# Electron affinity, ionisation energy and band gap computed for films that contain gallium

12 films that contain gallium were calculated with r2SCAN in VASP. The table gives their electron affinity, ionisation energy and band gap. Geometry relaxation was done separately, with PBEsol.

```
crystal            crystal structure                    film  electron affinity (eV)  ionisation energy (eV)  band gap (eV)
GaAlN2(11-20)                      –  8 Å, Ga at the surface                   3.332                    5.93          2.600
GaN(10-10)                  wurtzite                  11.0 Å                   3.900                    5.87          1.971
AlGa2In2P5(11-20)                R3m                   4.0 Å                   3.643                    5.84          2.195
GaP(110)                 zinc blende                   5.8 Å                   5.015                    5.60          0.584
AlGa3As2P2(11-20)                R3m                   7.9 Å                   4.124                    5.51          1.389
GaAs(110)                zinc blende                   4.0 Å                   3.625                    5.45          1.823
Al4GaSb5(100)                   Imm2                   4.4 Å                   3.709                    5.28          1.573
AlGa2P2N(100)                   Imm2                   7.2 Å                   4.479                    5.28          0.799
Ga3As2P(10-10)                P6_3mc                  10.2 Å                   3.885                    5.15          1.266
GaIn2As3(010)                     Cc                  12.6 Å                   4.099                    5.14          1.040
Ga5SbAs4(11-20)                  R3m                   6.1 Å                   4.745                    5.11          0.370
GaIn4Sb5(100)                   Imm2                   4.6 Å                   3.710                    4.98          1.270
```

GaAlN2(11-20) has the largest band gap in the table, 2.600 eV, and Ga5SbAs4(11-20) the smallest, 0.370 eV. Where the electron affinity is larger, the band gap is usually smaller. GaN(10-10) and Al4GaSb5(100) go against this: GaN(10-10) has the larger electron affinity (3.900 eV against 3.709 eV), yet its band gap is larger, 1.971 eV against 1.573 eV. AlGa2In2P5(11-20) and GaIn4Sb5(100) have nearly the same electron affinity, 3.643 eV and 3.710 eV, but clearly different band gaps, 2.195 eV and 1.270 eV.